## Films with (11-20) faces: ionisation energy, electron affinity and band gap

The ionisation energy, electron affinity and band gap shown here for 20 films with (11-20) faces are calculated values. CP2K 2026.2 was used, with PBE+D4 as the method. The crystal structures had been relaxed with PBE before these calculations.

```
crystal	crystal structure	film	ionisation energy (eV)	electron affinity (eV)	band gap (eV)
TeO3(11-20)	R-3c	5.1 Å	8.728	7.951	0.777
Al5As3P2(11-20)	R3m	6.0 Å	5.335	5.004	0.330
Hg2SeS(11-20)	P3m1	8.7 Å	5.631	4.720	0.911
CuSi2P3(11-20)	P3m1	3.7 Å	5.499	4.652	0.847
Sb(11-20)	R-3m	6.6 Å	4.814	4.526	0.288
Al4GaP5(11-20)	R3m	7.8 Å	5.890	4.451	1.439
HgCdSe2(11-20)	P3m1	8.8 Å	5.597	4.440	1.157
Al4SbAs2P(11-20)	–	8 Å, Sb at the surface	5.260	4.277	0.983
Al2CS(11-20)	R-3m	6.4 Å	4.745	4.272	0.473
Al8BiSbAs4P2(11-20)	–	8 Å, Bi at the surface	5.087	4.153	0.934
GaInAsP(11-20)	R3m	10.3 Å	5.077	4.130	0.948
ZnHgTeSe(11-20)	R3m	6.6 Å	5.185	4.028	1.157
GaBPN(11-20)	R3m	6.4 Å	5.273	4.019	1.254
Al8SbAs4P2N(11-20)	–	8 Å, N at the surface	5.259	4.014	1.245
Ga2SbP(11-20)	R3m	4.1 Å	5.193	3.750	1.442
AlGa3SbAs3(11-20)	P3m1	4.1 Å	5.310	3.587	1.723
GaCuAsBr(11-20)	R3m	4.1 Å	5.252	3.527	1.724
SrMg2Bi2(11-20)	P-3m1	4.8 Å	4.597	3.219	1.378
BaMg2P2(11-20)	P-3m1	11.0 Å	4.049	2.851	1.198
LuAlO3(11-20)	R3c	5.2 Å	5.963	2.636	3.326
```

When the crystals are compared by band gap, those with the larger values are mostly found to have a smaller electron affinity. An exception is found for Al4GaP5(11-20) and ZnHgTeSe(11-20): the band gap of Al4GaP5(11-20) is larger (1.439 eV against 1.157 eV), yet its electron affinity is larger (4.451 eV against 4.028 eV). Another exception is given by Ga2SbP(11-20) and BaMg2P2(11-20). The larger band gap is found for Ga2SbP(11-20) (1.442 eV against 1.198 eV), but its electron affinity of 3.750 eV is larger than the 2.851 eV of BaMg2P2(11-20). The largest electron affinity in the table is found for TeO3(11-20) (7.951 eV), the smallest for LuAlO3(11-20) (2.636 eV).